Calculated with PBE in VASP, the change in volume per atom and distance to the site's neighbours of 11 point defects in crystals that contain indium are collected in the table below.

```
crystal     crystal structure                                             defect  change in volume (%)  mean distance to neighbours (Å)
Ga3InSb4                 Amm2                                           6.25% Sn                  0.00                             2.71
In3SbAs2                   Cm                                           16.7% Cd                 −0.89                             2.73
GaInN2                 Pmn2_1                                            12.5% S                  9.24                             2.40
LaInO3                   Pnma                                            4.17% P                  3.43                             2.65
Ga3InN4                  Amm2  8.33% Pb, −0.5% biaxial strain in the (010) plane                  1.74                             2.27
In6SbAsP4                  Cm                                           12.5% Se                  2.50                             2.80
In2SeS2                    C2                                           12.5% Br                  4.27                             3.02
GaIn2As3                 P3m1                         Sn-doped, cell of 24 atoms                  1.09                             2.68
InAg6Sn                P4/mmm                         Al-doped, cell of 32 atoms                 −1.43                             2.93
GaIn2N3                  P3m1                         Al-doped, cell of 36 atoms                 −0.58                             1.98
Al3Ga2InN6               P3m1                         Ge-doped, cell of 36 atoms                  1.29                             1.93
```

No clear relation between distance to the site's neighbours and change in volume per atom shows up in this table. For the 4 entries that contain nitrogen, the mean distance to the site's neighbours comes to 2.15 Å. For the rest it is 2.79 Å.